Listed below are the volume per atom, density and density of states near the Fermi level of 11 elemental crystals. The numbers come from calculations with LAK as the method and VASP as the code.

```
crystal,structure,volume per atom (Å³),density (g/cm³),DOS within 0.2 eV of the Fermi level (states/eV per atom)
Ir,P4_2/mnm,14.873,21.46,1.07
W,hcp,16.605,18.38,0.75
Au,fcc,19.253,16.99,0.28
Mo,fcc,16.605,9.60,1.27
Nb,bcc,19.000,8.12,1.50
As,Pm-3m,20.526,6.06,0.39
Sn,P6_3/mmc,38.036,5.18,0.02
Si,P-62m,13.560,3.44,0.41
Sc,fcc,26.110,2.86,1.83
Al,bcc,16.054,2.79,0.38
Be,hcp,7.924,1.89,0.06
```

The largest volume per atom in this set belongs to Sn (38.036 Å³) and the smallest to Be (7.924 Å³). The volume per atom and the density show no clear relation in this table.

The density used here is the mean atomic mass divided by the volume per atom. The factor 1.6605 converts from u per Å³ to g/cm³. With a volume per atom of 19.253 Å³ for Au and 19.000 Å³ for Nb, the two crystals are almost alike in this respect, yet their density differs markedly, 16.99 g/cm³ compared with 8.12 g/cm³.